Quantum ESPRESSO was used with LDA to calculate band gaps. The calculations cover 13 crystals that contain barium. The table below gives the results. The structures used here come from a prior relaxation with PBEsol. Unlike the other values, the mean atomic mass requires no calculation. The formula determines it.

| crystal | mean atomic mass (u) | band gap (eV) |
|---|---|---|
| CsRb3Ba4I12 (Pm) | 123.1 | 3.5 |
| BaZrHfPbO6 (Pmm2) | 71.0 | 3.3 |
| BaZrO3 (cubic perovskite) | 55.3 | 3.1 |
| Ba2HfTiO6 (P4mm) | 59.7 | 2.4 |
| Ba3SeS2 (P-6m2) | 92.5 | 1.9 |
| Ba2IN (R-3m) | 103.9 | 1.0 |
| Ba3NbAlO7 (I4mm) | 53.7 | 0.2 |
| Ba2PdWO6 (Fm-3m) | 66.1 | 0.0 |
| BaFe2As2 (I4/mmm) | 79.8 | 0.0 |
| BaNi2As2 (I4/mmm) | 80.9 | 0.0 |
| BaZrNbPbO6 (Pmm2) | 62.5 | 0.0 |
| BaCo2As2 (I4/mmm) | 81.0 | 0.0 |
| Ba2ZrMoO6 (Fm-3m) | 55.8 | 0.0 |

No clear tendency links the mean atomic mass to the band gap in these data. The 3 crystals that contain arsenic have a mean band gap of 0.0 eV. The other crystals have a mean band gap of 1.5 eV. BaZrO3 and Ba2ZrMoO6 stand close together in mean atomic mass, at 55.3 u and 55.8 u. In band gap they are clearly apart, at 3.1 eV and 0.0 eV.